Bulk modulus, density and shear modulus, crystals of four elements

Bulk modulus, density and shear modulus of 14 crystals of four elements, from PBEsol calculations in the unnamed plane-wave code.

| crystal | bulk modulus (GPa) | density (g/cm³) | shear modulus (GPa) |
|---|---|---|---|
| ZrTaNb2N4 (P4mm) | 318 | 9.9 | 133.7 |
| LaLuSc2O6 (R3) | 151 | 6.5 | 72.5 |
| TaMo2C2N (P-3m1) | 343 | 11.0 | 149.7 |
| CaCoNiSi2 (I-4m2) | 119 | 4.8 | 64.2 |
| MgZnBi4O12 (Pm) | 91 | 7.7 | 48.9 |
| CdSn2Se2S (P3m1) | 63 | 6.2 | 24.8 |
| MgZnCd2O4 (Amm2) | 117 | 5.7 | 26.7 |
| ScInCu2O4 (C2/m) | 140 | 5.5 | 39.3 |
| Ni3Pd2PtSi3 (Amm2) | 220 | 10.0 | 69.8 |
| InAgTeSe (Pmm2) | 49 | 5.9 | 13.8 |
| Sc2Al4FeGe2 (I4/mmm) | 102 | 4.4 | 58.1 |
| BeCd3Se2S2 (Cmm2) | 63 | 5.1 | 22.3 |
| HfTiPb2O6 (P4/mmm) | 183 | 9.4 | 93.5 |
| Al3Sb5As4P4 (P1) | 22 | 4.7 | 15.2 |

Crystals with a higher shear modulus mostly have a higher bulk modulus. An exception is MgZnBi4O12: its shear modulus is higher than that of MgZnCd2O4 (48.9 GPa against 26.7 GPa), yet its bulk modulus is lower (91 GPa against 117 GPa). Averaged over the 3 crystals that contain selenium, bulk modulus is 58 GPa. The remaining crystals average 164 GPa.